Using PET-OMat-S in UPET, we calculated the mean nearest-neighbour distance, shear modulus and bulk modulus of 11 crystals that contain silver, and the results are collected in the table below. The mean atomic mass needs no calculation of this kind, as it follows from the formula alone.

| crystal | structure | mean atomic mass (u) | mean nearest-neighbour distance (Å) | shear modulus (GPa) | bulk modulus (GPa) |
|---|---|---|---|---|---|
| AlAgTe2 | P-4m2 | 97.5 | 2.7094 | 16 | 42.7 |
| AlCd2AgS4 | I-42m | 61.0 | 2.3895 | 18 | 56.9 |
| AgSb | P4/mmm | 114.8 | 3.1776 | 8 | 64.3 |
| Ag4TeSe2S3 | C2/m | 81.3 | 2.6635 | 19 | 66.1 |
| MgInAg2 | Heusler | 88.7 | 2.9238 | 16 | 69.3 |
| Al5Cu3Ag2 | C2/m | 54.1 | 2.5136 | 39 | 95.5 |
| NiAg3 | Pmm2 | 95.6 | 2.7849 | 27 | 106.8 |
| TiCoCuAg | P4mm | 69.6 | 2.5645 | 36 | 125.3 |
| Mn2Al4NiAg | Pmmm | 48.0 | 2.5949 | 55 | 127.4 |
| AlFeNiAg | F-43m | 62.3 | 2.6150 | 24 | 132.7 |
| Al3AgPtRh | P4mm | 81.1 | 2.6469 | 34 | 138.1 |

Of all the crystals here, AgSb has the largest mean nearest-neighbour distance, at 3.1776 Å, and AlCd2AgS4 the smallest mean nearest-neighbour distance, at 2.3895 Å. A higher mean atomic mass tends to go with a larger mean nearest-neighbour distance in this table.

One pair that breaks the pattern is AlAgTe2 and MgInAg2. Although AlAgTe2 has a higher mean atomic mass (97.5 u, compared with 88.7 u for MgInAg2), its mean nearest-neighbour distance is smaller (2.7094 Å, compared with 2.9238 Å). The same thing happens with AlCd2AgS4 and Mn2Al4NiAg, whose mean atomic masses are 61.0 u and 48.0 u respectively. Despite the higher mean atomic mass, AlCd2AgS4 ends up with a mean nearest-neighbour distance of 2.3895 Å, which is smaller than the 2.5949 Å of Mn2Al4NiAg.